Calculated mean nearest-neighbour distance and surface energy, films that contain aluminium

Below: mean nearest-neighbour distance and surface energy for 18 films that contain aluminium, as calculated with PET-OMAD-S in UPET 0.3.1.

| crystal | crystal structure | film | mean nearest-neighbour distance (Å) | surface energy (J/m²) |
|---|---|---|---|---|
| Zr3Al(0001) | P6_3/mmc | 10.0 Å | 2.9554 | 1.640 |
| AlAg8(100) | I4/mmm | 17.1 Å | 2.7894 | 1.231 |
| Al4Bi2SbP(11-20) | P3m1 | 8.7 Å | 2.5646 | 0.398 |
| AlCu3(100) | Pmmn | 6.3 Å | 2.5429 | 1.480 |
| AlGaInAs3(11-20) | P3m1 | 6.2 Å | 2.4769 | 0.641 |
| Al2InAs3(11-20) | P3m1 | 4.1 Å | 2.4471 | 0.581 |
| AlGa2As3(010) | Imm2 | 6.0 Å | 2.4431 | 0.658 |
| AlTlAsP(11-20) | P3m1 | 8.2 Å | 2.4417 | 0.450 |
| AlPt(110) | P2_13 | 3.4 Å | 2.4394 | 1.763 |
| Al3CoNi2(110) | P4/mmm | 8.0 Å | 2.4189 | 1.882 |
| AlGaSbP(11-20) | R3m | 8.2 Å | 2.4154 | 0.617 |
| AlIn2P3(010) | Cc | 10.5 Å | 2.4067 | 0.706 |
| Al2In3P5(11-20) | R3m | 4.1 Å | 2.3815 | 0.664 |
| Al2Ga2InP5(100) | I-4m2 | 5.9 Å | 2.3654 | 0.928 |
| GaAlP2(11-20) | P3m1 | 5.8 Å | 2.3276 | 0.907 |
| AlCuS2(110) | I-42d | 7.4 Å | 2.2163 | 0.579 |
| Al2GaP2N(100) | Imm2 | 3.6 Å | 2.0756 | 0.825 |
| Al2GaN3(11-20) | P-3m1 | 7.3 Å | 1.9722 | 2.812 |

At the top of the range for surface energy stood Al2GaN3(11-20) with 2.812 J/m², and at the bottom stood Al4Bi2SbP(11-20) with 0.398 J/m². No clear tendency linked the surface energy to the mean nearest-neighbour distance among these crystals. Although the mean nearest-neighbour distance was almost equal for Al2InAs3(11-20) and AlPt(110) (2.4471 Å, 2.4394 Å), the surface energy was 0.581 J/m² for Al2InAs3(11-20) and 1.763 J/m² for AlPt(110).